For 9 crystals that contain zirconium we have calculated the band gap and effective electron mass with PBE, and the runs were done in PySCF 2.15.1. The results are tabulated below. These runs used structures relaxed previously with PBEsol.

```
crystal    structure  band gap (eV)  electron mass (mₑ)
ZrGeO4          Cmmm          1.306                 0.4
ZrSiC2        P6_3mc          0.846                 0.5
Zr3HfO8        P-43m          4.206                 1.2
ZrSnO3          P4mm          1.330                 0.3
Zr2SiGeO8         Pm          2.293                 0.5
ZrGeO4        P4/nbm          3.537                 1.0
BaZr2PbO6       Pmm2          3.354                 0.6
Li2ZrN2        P-3m1          1.758                 0.7
Zr3HfS8        P-43m          0.905                 0.4
```

Of the crystals listed, Zr3HfO8 has the largest band gap, at 4.206 eV, whilst ZrSiC2 has the smallest, at 0.846 eV. Taken across the table, the crystals with the larger effective electron mass mostly show the larger band gap too. ZrSiC2 goes against this: its effective electron mass is larger than that of ZrSnO3 (0.5 mₑ against 0.3 mₑ), yet its band gap is smaller (0.846 eV against 1.330 eV). Taking only the 6 crystals that contain oxygen gives a mean band gap of 2.671 eV. The rest of the table gives 1.170 eV.